This table gives calculated outward shift of the neighbours, maximum shift of a host atom and defect formation energy of 14 point defects in crystals that contain cadmium. The calculations were done with SevenNet-0 in SevenNet 0.13.0.

| crystal | crystal structure | defect | mean outward shift of neighbours (Å) | max. shift of a host atom (Å) | defect formation energy (eV) |
|---|---|---|---|---|---|
| MgZnCd2S4 | P3m1 | Zn vacancy, +0.5% biaxial strain in the (0001) plane, cell of 31 atoms | 0.01 | 0.099 | 3.54 |
| Cd6TeSe3S2 | Pm | S-on-Se antisite (site 3 of 3), cell of 24 atoms | -0.08 | 0.101 | 0.02 |
| CdHg2Te2Se | P3m1 | Te-on-Se antisite, cell of 24 atoms | 0.11 | 0.131 | 0.15 |
| CdS | wurtzite | Cd vacancy, cell of 35 atoms | -0.13 | 0.141 | 3.43 |
| Li2CdPd | Heusler | Pd-on-Cd antisite, cell of 32 atoms | -0.14 | 0.141 | -0.07 |
| LiCdAg2 | Heusler | Li-on-Cd antisite, cell of 32 atoms | -0.14 | 0.144 | -0.07 |
| ScAlCdO4 | R3m | Cd-on-Sc antisite, cell of 28 atoms | 0.14 | 0.165 | 7.24 |
| ZnAl3GaCdO8 | R3m | Zn-on-Al antisite, cell of 28 atoms | 0.13 | 0.176 | 5.35 |
| RbCdF3 | cubic perovskite | Cd vacancy, cell of 39 atoms | 0.14 | 0.289 | 6.01 |
| Ga2CdTe4 | I-4 | Te-on-Ga antisite (site 2 of 2), cell of 35 atoms | 0.28 | 0.294 | 1.26 |
| CdPbSeS | R3m | S-on-Pb antisite, cell of 28 atoms | -0.02 | 0.425 | 1.72 |
| CsCd4As3 | R-3m | Cd vacancy (4-fold site), cell of 31 atoms | 0.09 | 0.443 | 0.55 |
| Mg2ZnCdO4 | P3m1 | Mg vacancy (site 2 of 2), cell of 31 atoms | 0.32 | 0.563 | 7.31 |
| ZnCdO2 | Cm | Zn vacancy (site 3 of 3), cell of 35 atoms | 0.45 | 0.914 | 4.71 |

Outward shift of the neighbours and defect formation energy mostly change together, with larger outward shifts of the neighbours going along with higher defect formation energies. The trend does not always hold. The Te-on-Se antisite in CdHg2Te2Se has a larger outward shift of the neighbours than the Cd vacancy in CdS (0.11 Å against -0.13 Å), yet its defect formation energy is lower: 0.15 eV compared with 3.43 eV. The 4 crystals that contain oxygen have a mean defect formation energy of 6.15 eV, the others one of 1.65 eV.

The defects are neutral, and their energies are for atoms exchanged with the pure elements.